Table of density of states near the Fermi level and Fermi velocity for crystals that contain aluminium

This table gives calculated values of the density of states near the Fermi level and Fermi velocity for 10 crystals that contain aluminium, obtained with PBE in ABINIT 10.8.3. All calculations used structures previously relaxed with PBEsol. The mean atomic mass follows from the formula of each crystal and therefore does not depend on the calculations.

```
crystal	structure	DOS within 0.2 eV of the Fermi level (states/eV per atom)	mean Fermi velocity (×10⁵ m/s)	mean atomic mass (u)
AlCuRu	I4mm	1.0	2.9	64
TaAl	CsCl type	1.0	4.4	104
AlWMo	I4mm	0.8	3.5	102
TaAl	WC type	0.5	6.0	104
AlNiCu	I4mm	0.4	6.6	50
AlNi	CsCl type	0.4	7.2	43
Al2Pt	antifluorite	0.4	9.9	83
AlBSbN	Pmm2	0.3	6.7	43
Al3Ir	Pmm2	0.2	4.9	68
Al2Re	CdI2 type	0.2	8.1	80
```

- With some exceptions, the crystals with higher Fermi velocities are those with lower densities of states near the Fermi level.
- AlNi and Al3Ir run against this tendency. Although the Fermi velocity of AlNi is higher, 7.2 ×10⁵ m/s as against 4.9 ×10⁵ m/s, its density of states near the Fermi level (0.4 states/eV per atom) is higher than that of Al3Ir (0.2 states/eV per atom).
- No crystal in the table exceeds the Fermi velocity of Al2Pt, which is 9.9 ×10⁵ m/s, and none falls below that of AlCuRu, which is 2.9 ×10⁵ m/s.